The table lists the net spin moment per atom, degree of spin polarisation near the Fermi level and density of states near the Fermi level of 8 crystals of space group P2/m, calculated with LDA in GPAW. Geometries were taken from a prior relaxation with PBEsol.

| crystal | net moment per atom (μB) | degree of spin polarisation (%) | DOS within 0.2 eV of the Fermi level (states/eV per atom) |
|---|---|---|---|
| Co2RhIr | 1.04 | 37.6 | 1.6 |
| Co2PtRh | 1.11 | 54.7 | 1.5 |
| CoAg | 0.82 | 72.9 | 1.2 |
| CoCu | 0.75 | 64.0 | 1.0 |
| CrMoSi2S2 | 0.11 | 24.6 | 0.8 |
| MnCr3Te4 | 1.73 | 13.3 | 0.7 |
| CrMoGe2S2 | 0.13 | 24.2 | 0.7 |
| CaTiCd4Sb4 | 0.17 | 65.4 | 0.5 |

CoAg has the highest degree of spin polarisation near the Fermi level, 72.9 %, while MnCr3Te4 has the lowest, 13.3 %. Here the density of states near the Fermi level shows no consistent relation to the degree of spin polarisation near the Fermi level. The mean degree of spin polarisation near the Fermi level is 20.7 % for the 3 crystals that contain chromium and 58.9 % for the others.